Table of surface energy, mean nearest-neighbour distance and density of states near the Fermi level for films that contain boron

The surface energy, mean nearest-neighbour distance and density of states near the Fermi level listed here for 8 films that contain boron are calculated values (PBEsol, the unnamed code).

| crystal | crystal structure | film | surface energy (J/m²) | mean nearest-neighbour distance (Å) | DOS within 0.2 eV of the Fermi level (states/eV per atom) |
|---|---|---|---|---|---|
| MoB4(110) | Immm | 15.2 Å | 2.26 | 1.8386 | 0.18 |
| Lu2AlGaB8(010) | Amm2 | 9.2 Å | 2.97 | 1.9527 | 0.34 |
| TiB2(10-11) | P6/mmm | 12.1 Å | 3.50 | 1.9215 | 0.25 |
| W2B(101) | I4/mcm | 3.6 Å | 3.57 | 2.1629 | 0.70 |
| NbB(001) | Cmcm | 4.7 Å | 3.60 | 2.0559 | 0.38 |
| TiNbB2(010) | Amm2 | 8.2 Å | 3.83 | 2.0404 | 0.72 |
| VCoB2(100) | I-4m2 | 7.4 Å | 4.08 | 1.9331 | 0.71 |
| CrB(001) | Cmcm | 15.9 Å | 4.33 | 1.9418 | 0.71 |

The density of states near the Fermi level ranges from 0.18 states/eV per atom for MoB4(110) to 0.72 states/eV per atom for TiNbB2(010). On the whole, the density of states near the Fermi level is higher for crystals whose surface energy is higher. An exception: CrB(001) has a higher surface energy than TiNbB2(010) (4.33 J/m² against 3.83 J/m²), yet its density of states near the Fermi level is lower (0.71 states/eV per atom against 0.72 states/eV per atom). Although TiB2(10-11) and W2B(101) almost match in surface energy, at 3.50 J/m² and 3.57 J/m², their densities of states near the Fermi level differ clearly, at 0.25 states/eV per atom and 0.70 states/eV per atom.